The table lists 17 point defects in crystals that contain phosphorus together with their outward shift of the neighbours and defect formation energy, as calculated with SevenNet-l3i5+D3(BJ) in SevenNet.

| crystal | crystal structure | defect | mean outward shift of neighbours (Å) | defect formation energy (eV) |
|---|---|---|---|---|
| Al2AsPO8 | P222 | As-on-Al antisite (site 2 of 2), cell of 24 atoms | 0.21 | 6.0 |
| Al7GaAs4P4 | Pmm2 | P vacancy (next to 3 Al and 1 Ga), cell of 31 atoms | −0.36 | 3.6 |
| GaAlP2 | P-4m2 | P vacancy, cell of 31 atoms | −0.31 | 3.4 |
| In3AsP2 | I-4m2 | In vacancy (next to 4 P), cell of 29 atoms | −0.22 | 2.9 |
| In5AsP4 | Cm | In vacancy (site 4 of 5), cell of 29 atoms | −0.22 | 2.9 |
| In3As2P | P3m1 | In vacancy (next to 1 As and 3 P), cell of 23 atoms | −0.25 | 2.5 |
| GaP | zinc blende | P vacancy, cell of 31 atoms | −0.21 | 1.9 |
| PI3 | R-3 | I vacancy, cell of 31 atoms | −0.49 | 1.5 |
| InP | wurtzite | In-on-P antisite, cell of 36 atoms | 0.19 | 1.4 |
| In4PN3 | P-43m | P vacancy, cell of 31 atoms | −0.30 | 1.3 |
| GaIn5Sb2P4 | C222 | Sb-on-In antisite (site 1 of 3), cell of 24 atoms | 0.04 | 1.0 |
| AlP | zinc blende | P-on-Al antisite, cell of 54 atoms | 0.00 | 0.9 |
| Al2AsP | P-4m2 | As-on-P antisite, cell of 32 atoms | 0.08 | 0.3 |
| GaBP2 | R3m | Ga vacancy, cell of 27 atoms | −0.28 | 0.1 |
| AlGaSbP | Cm | Al-on-Ga antisite, −1.5% biaxial strain in the (10-10) plane, cell of 36 atoms | 0.01 | 0.0 |
| AlIn3P4 | P-43m | Al-on-In antisite, cell of 32 atoms | −0.15 | −0.7 |
| Al3SbAsP | Cm | P-on-Sb antisite, cell of 36 atoms | −0.22 | −1.0 |

The outward shift of the neighbours is largest for the As-on-Al antisite in Al2AsPO8 and smallest for the I vacancy in PI3, with values of 0.21 Å and −0.49 Å. We see no clear relation between the defect formation energy and the outward shift of the neighbours in this table.

The defect energies are for neutral defects, with atoms exchanged with the pure elements.